The table below gives the distance to the site's neighbours and change in volume per atom of 11 bismuth-doped crystals, all calculated with GFN1-xTB in tblite.

```
crystal   crystal structure                                                                defect  mean distance to neighbours (Å)  change in volume (%)
Al2AsP                   Pm                                            Bi-doped, cell of 48 atoms                             2.60                  2.59
CoSi                  P2_13                                            Bi-doped, cell of 32 atoms                             2.67                  2.10
Si3Ge6Sn                R3m                                            Bi-doped, cell of 30 atoms                             2.72                  1.60
Ge3Sn                  P3m1                                            Bi-doped, cell of 36 atoms                             2.78                  1.56
SiGe                   P3m1                                            Bi-doped, cell of 32 atoms                             2.67                  1.48
Si3Ge4Sn               Amm2                                            Bi-doped, cell of 32 atoms                             2.73                  1.39
GaAs               wurtzite  Bi-doped, −1.2% biaxial strain in the (0001) plane, cell of 72 atoms                             2.63                  0.82
Si2Ge3Sn              I-4m2                                            Bi-doped, cell of 30 atoms                             2.68                  0.76
Si7Sn                  Amm2                                            Bi-doped, cell of 32 atoms                             2.67                  0.55
BeTe               wurtzite                                            Bi-doped, cell of 36 atoms                             2.48                  0.54
Si2Ge9Sn               P3m1                                            Bi-doped, cell of 48 atoms                             2.68                  0.42
```

No crystal in the table exceeds the change in volume per atom of Bi-doped Al2AsP, which is 2.59 %, and none falls below that of Bi-doped Si2Ge9Sn, which is 0.42 %. No consistent connection between the change in volume per atom and the distance to the site's neighbours can be seen among these crystals.